## Films that contain oxygen: mean nearest-neighbour distance and ionisation energy

The table below covers 12 films that contain oxygen. For each one it gives the mean nearest-neighbour distance and ionisation energy as I computed them with r2SCAN in the unnamed plane-wave code.

| crystal | crystal structure | film | mean nearest-neighbour distance (Å) | ionisation energy (eV) |
|---|---|---|---|---|
| SiGeN2O(100) | P2_1 | 9.5 Å | 1.6742 | 6.97 |
| MgSiO3(001) | C2/m | 5.6 Å | 1.6808 | 6.66 |
| SiO2(110) | rutile | 8.9 Å | 1.7278 | 8.07 |
| ZnAlNO(100) | Pca2_1 | 8.2 Å | 1.8133 | 5.70 |
| TiO2(001) | Pnma | 4.5 Å | 1.8490 | 6.69 |
| PbSeO3(001) | P2_1/m | 19.2 Å | 1.8614 | 5.82 |
| CoAgO2(11-20) | R-3m | 8.5 Å | 1.9140 | 4.78 |
| Y2ScAlO6(11-20) | P-6m2 | 5.3 Å | 1.9621 | 5.03 |
| In2O3(010) | Pbcn | 11.0 Å | 2.1114 | 6.59 |
| Y10Se2O13(100) | – | 11 Å, Se at the surface | 2.2470 | 4.88 |
| LaZnPO(101) | P4/nmm | 3.6 Å | 2.2833 | 4.07 |
| ThSeO(100) | P4/nmm | 10.0 Å | 2.5632 | 4.50 |

Of all the entries, ThSeO(100) comes out with the largest mean nearest-neighbour distance (2.5632 Å), while the smallest mean nearest-neighbour distance belongs to SiGeN2O(100) (1.6742 Å). The ionisation energy and the mean nearest-neighbour distance run against each other fairly well: a higher ionisation energy mostly means a smaller mean nearest-neighbour distance, with some exceptions. I'd point to In2O3(010) and ZnAlNO(100) as one exception. The ionisation energy is 6.59 eV for In2O3(010) and 5.70 eV for ZnAlNO(100), while the mean nearest-neighbour distance is 2.1114 Å for In2O3(010) and 1.8133 Å for ZnAlNO(100), so the mean nearest-neighbour distance of In2O3(010) is larger despite its higher ionisation energy. MgSiO3(001) and In2O3(010) have nearly the same ionisation energy (6.66 eV and 6.59 eV), but their mean nearest-neighbour distance differs clearly: 1.6808 Å against 2.1114 Å.